Table of mean nearest-neighbour distance and surface energy for films that contain palladium

Below are mean nearest-neighbour distance and surface energy for 10 films that contain palladium. All numbers come from PET-OMat-S calculations run in UPET 0.3.1.

```
crystal	crystal structure	film	mean nearest-neighbour distance (Å)	surface energy (J/m²)
Pd2Ir(010)	Cmmm	17.4 Å	2.71	2.3
Ni3Pd2(100)	C2/m	7.4 Å	2.50	1.9
NiPd(11-20)	WC type	5.4 Å	2.47	1.7
NiPdSiGe(010)	Pmc2_1	17.7 Å	2.38	1.3
NiPdGe(100)	Pmn2_1	7.8 Å	2.43	1.3
PdPtSi(110)	half-Heusler	10.1 Å	2.44	1.2
YNbPd(110)	I4mm	4.6 Å	2.70	1.1
LiPd(110)	CsCl type	6.2 Å	2.54	1.0
LaPd2Ge2(100)	I4/mmm	8.7 Å	2.63	1.0
PdSe2(010)	Pa-3	12.5 Å	2.47	0.2
```

For these entries, mean nearest-neighbour distance and surface energy appear unrelated.